Take 10 point defects in crystals that contain lithium. Their distance to the site's neighbours and density of states near the Fermi level were worked out with r2SCAN in VASP 6.6.1, and that is what the table shows.

```
crystal  crystal structure                                         defect  mean distance to neighbours (Å)  DOS within 0.4 eV of the Fermi level (states/eV per atom)
Na2LiF4             spinel                                       12.5% In                           2.0898                                                        1.2
LiCo6P4              P-6m2                                       12.5% Te                           2.4212                                                        0.6
LiAl2Rh            Heusler                     Ge-doped, cell of 32 atoms                           2.5691                                                        0.3
Li2CdPd            Heusler                     Sb-doped, cell of 32 atoms                           2.7662                                                        0.3
LiAl                  R-3m  25% Mg, +2% biaxial strain in the (111) plane                           2.8235                                                        0.3
Li2AgP            P6_3/mmc                                       6.25% Cd                           2.9099                                                        0.1
LiMg7                P-6m2                                       11.1% Zr                           3.1492                                                        0.4
LiPt2          cubic Laves                                         25% Bi                           3.1835                                                        0.5
LiBi                P4/mmm                                         25% Zn                           3.2364                                                        0.3
Na5Li3               Im-3m                     Hf-doped, cell of 32 atoms                           3.3842                                                        0.5
```

Hf-doped Na5Li3 comes out with the largest distance to the site's neighbours in the table, 3.3842 Å, while Na2LiF4 with 12.5% In has the smallest, 2.0898 Å. As far as this table goes, the density of states near the Fermi level and the distance to the site's neighbours have no clear connection.